Below are the elastic constant C12 and density of states near the Fermi level of 12 crystals that contain lithium, each calculated with PBEsol using GPAW.

| crystal | structure | C12 (GPa) | DOS within 0.2 eV of the Fermi level (states/eV per atom) |
|---|---|---|---|
| LiLuCu2 | Heusler | 65 | 0.68 |
| NaLi3 | Fm-3m | 11 | 0.47 |
| Li3As | Cu3Au type | 28 | 0.46 |
| LiIn3 | Cu3Au type | 32 | 0.44 |
| Li3Ge | Fm-3m | 28 | 0.33 |
| LiGaAuPt | F-43m | 139 | 0.33 |
| LiHg | CsCl type | 33 | 0.30 |
| LiAg2Ge | Heusler | 77 | 0.24 |
| LiTlGe | P6_3mc | 42 | 0.18 |
| CaLi4MgSi2 | R3m | 15 | 0.16 |
| Li5Al4 | P-3m1 | 17 | 0.15 |
| LiInSn | half-Heusler | 28 | 0.06 |

I find the highest elastic constant C12 for LiGaAuPt (139 GPa) and the lowest for NaLi3 (11 GPa). In this table, the density of states near the Fermi level and the elastic constant C12 show no clear relation.